### Band gap and elastic constant C11 of crystals of two elements

For 12 crystals of two elements, the band gap and elastic constant C11 given here were calculated with PBE+D3, using GPAW.

| crystal | band gap (eV) | C11 (GPa) |
|---|---|---|
| LiBr (zinc blende) | 5.069 | 27.72 |
| MgO (rock salt) | 4.748 | 302.19 |
| GaP (zinc blende) | 1.613 | 127.86 |
| ZnSe (zinc blende) | 1.321 | 88.01 |
| AgBr (zinc blende) | 1.058 | 31.54 |
| CdSe (wurtzite) | 0.638 | 69.14 |
| CdSe (zinc blende) | 0.585 | 61.01 |
| GaAs (zinc blende) | 0.290 | 103.76 |
| LiHg (CsCl type) | 0.000 | 44.03 |
| Mg2Sn (antifluorite) | 0.000 | 69.84 |
| BaHg (CsCl type) | 0.000 | 40.49 |
| ZnAg (CsCl type) | 0.000 | 82.07 |

The band gap does not follow the elastic constant C11 in any clear way here. Of all entries, LiBr has the lowest elastic constant C11 at 27.72 GPa, and MgO the highest at 302.19 GPa.